## Formation energy, volume per atom and net spin moment per atom outside the frozen 4f shells for a set of crystals of space group I4_1/amd

For this exercise we took 18 crystals of space group I4_1/amd and calculated their formation energy, volume per atom and net spin moment per atom outside the frozen 4f shells with PBE, using VASP. The results are in the table. The mean atomic mass in the table was not a result of the calculations. It followed directly from the chemical formula.

| crystal | formation energy (eV/atom) | mean atomic mass (u) | volume per atom (Å³) | net moment per atom, without frozen 4f (μB) |
|---|---|---|---|---|
| Tm3Mn3B | 0.092 | 97.49 | 19.29 | 0.00 |
| PrCr2Sb | 0.209 | 91.67 | 22.69 | 0.00 |
| SmNi9Pb2 | 0.025 | 91.08 | 14.69 | 0.00 |
| TbGaNiSi | -0.712 | 78.86 | 17.34 | 0.00 |
| ErCo9Ge2 | -0.164 | 70.24 | 12.62 | 0.84 |
| ErNi9Ge2 | -0.339 | 70.06 | 12.63 | 0.00 |
| TbNi9Ge2 | -0.341 | 69.37 | 12.71 | 0.00 |
| TmVSi2 | -0.538 | 69.01 | 17.09 | 0.00 |
| Er2Mn6P3 | -0.572 | 68.82 | 14.44 | 0.42 |
| NdCo9Ge2 | -0.136 | 68.32 | 12.92 | 0.83 |
| TmFe8CoGe2 | -0.117 | 68.32 | 13.26 | 1.49 |
| ErCo9Si2 | -0.321 | 62.82 | 12.08 | 0.78 |
| DyNi9Si2 | -0.486 | 62.24 | 12.18 | 0.00 |
| TbCo9Si2 | -0.315 | 62.12 | 12.16 | 0.77 |
| TbAl2Ni9 | -0.391 | 61.76 | 12.65 | 0.00 |
| NdCo9Si2 | -0.284 | 60.90 | 12.38 | 0.77 |
| PrNi9Si2 | -0.458 | 60.44 | 12.48 | 0.00 |
| NdMn9Si2 | -0.121 | 57.90 | 12.88 | 0.75 |

As a rule, a higher mean atomic mass went along with a larger volume per atom in this table. The rule was a tendency, and it had exceptions. Not all crystals followed this. Compared with NdMn9Si2, ErCo9Si2 had a higher mean atomic mass, 62.82 u against 57.90 u, and still a smaller volume per atom, 12.08 Å³ against 12.88 Å³. The volume per atom was largest for PrCr2Sb at 22.69 Å³ and smallest for ErCo9Si2 at 12.08 Å³. The 3 crystals that contain thulium had a mean volume per atom of 16.55 Å³. For the other crystals the mean was 13.79 Å³.